## Crystals that contain oxygen: minimum direct gaps

For 13 crystals that contain oxygen we ran optB88-vdW calculations in SIESTA. The table shows the resulting minimum direct gaps. We did not relax the structures with the same method. They had already been relaxed with r2SCAN. We list the mean atomic mass for reference. It is obtained from the formula alone.

```
crystal             minimum direct gap (eV)  mean atomic mass (u)
ZrSnPb2O6 (P4mm)                       2.60                  72.0
Ba3HfSn2O9 (P-3m1)                     2.66                  64.8
MgHf2O5 (Cmcm)                         4.98                  57.7
HfSn3O8 (P-42m)                        1.83                  55.2
TaNbO5 (P2/m)                          2.63                  50.6
Sr3HfTiO7 (I4mm)                       2.16                  50.1
SrTi2PbO6 (P4/mmm)                     2.06                  48.7
Zn2GaIn3O8 (R-3m)                      1.55                  48.1
BaHfTi2O7 (Imma)                       2.60                  47.6
Y2O3 (P-3m1)                           4.61                  45.2
Sr2TiSnO6 (P4/mbm)                     2.00                  43.8
MgZnO2 (Pmc2_1)                        2.28                  30.4
Ti2SiGeO8 (I-4)                        2.61                  27.0
```

In this table there is no clear relation between minimum direct gap and mean atomic mass. TaNbO5 and Ti2SiGeO8 almost match in minimum direct gap, at 2.63 eV and 2.61 eV, but differ clearly in mean atomic mass, at 50.6 u and 27.0 u.

Whether all of these crystals can be made is not something these calculations answer. Some of them exist only on paper so far.